### Results for point defects in crystals that contain niobium: density of states near the Fermi level and change in volume per atom

We ran PBEsol calculations in the unnamed code for 12 point defects in crystals that contain niobium, and the table shows the resulting density of states near the Fermi level and change in volume per atom.

| crystal | crystal structure | defect | DOS within 0.4 eV of the Fermi level (states/eV per atom) | change in volume (%) |
|---|---|---|---|---|
| TaNbVN3 | P-6 | 16.7% S | 0.4 | 8.592 |
| NbSiC2 | P3m1 | As-doped, cell of 36 atoms | 0.4 | 2.659 |
| Sr2TiNbO6 | P4/mmm | Hf-doped, cell of 40 atoms | 0.2 | 2.034 |
| Nb5Ge3B | P6_3/mcm | 8.33% Sb | 0.5 | 1.210 |
| TaNbP2 | Cm | 8.33% Ge | 0.3 | 0.885 |
| Ta6NbC7 | Immm | 8.33% Hf | 0.3 | 0.716 |
| Nb2AlMo2C3 | P6_3/mmc | 16.7% Cd | 0.4 | 0.611 |
| Nb2AlC | P6_3/mmc | 5.56% Sn | 0.4 | 0.500 |
| TiNb2Mo3 | P4/mmm | Ta-doped, cell of 24 atoms | 1.0 | 0.042 |
| Ca3NbO4 | Pm-3m | Lu-doped, cell of 32 atoms | 0.4 | -0.063 |
| NbGa3 | I4/mmm | 6.25% Mo | 0.2 | -0.279 |
| NbSn2 | Fddd | 12.5% Sb | 0.5 | -0.424 |

In this table, change in volume per atom and density of states near the Fermi level do not appear to be related in any clear way. Of all entries, NbSn2 with 12.5% Sb has the smallest change in volume per atom and TaNbVN3 with 16.7% S the largest, at -0.424 % and 8.592 % respectively.